The 12 crystals with the fcc structure in the table below are compared by their density of states near the Fermi level and Fermi velocity, which were computed with FLEUR MaX-R8.1 at the revPBE level. For the structures, I used geometries that had been relaxed earlier with PBE.

\begin{tabular}{lrr}
\hline
crystal & DOS within 0.2 eV of the Fermi level (states/eV per atom) & mean Fermi velocity (×10⁵ m/s) \\
\hline
Ag & 0.3 & 13.933 \\
Cu & 0.3 & 10.755 \\
Al & 0.4 & 14.268 \\
In & 0.5 & 13.874 \\
Ir & 1.0 & 7.565 \\
Co & 1.2 & 3.770 \\
W & 1.3 & 4.641 \\
Fe & 1.4 & 3.822 \\
Nb & 1.5 & 4.915 \\
Ni & 1.7 & 2.867 \\
Ti & 1.7 & 3.342 \\
Pd & 2.2 & 2.798 \\
\hline
\end{tabular}

In most cases, the crystals with a higher density of states near the Fermi level are the ones whose Fermi velocity is lower, so the two properties tend to change in opposite directions. Not all crystals fit this pattern, as the case of Nb and Co shows: the density of states near the Fermi level of Nb is higher (1.5 states/eV per atom against 1.2 states/eV per atom), while its Fermi velocity is higher (4.915 ×10⁵ m/s against 3.770 ×10⁵ m/s). At 14.268 ×10⁵ m/s, the Fermi velocity of Al is the highest in the table, whereas Pd has the lowest Fermi velocity, with 2.798 ×10⁵ m/s.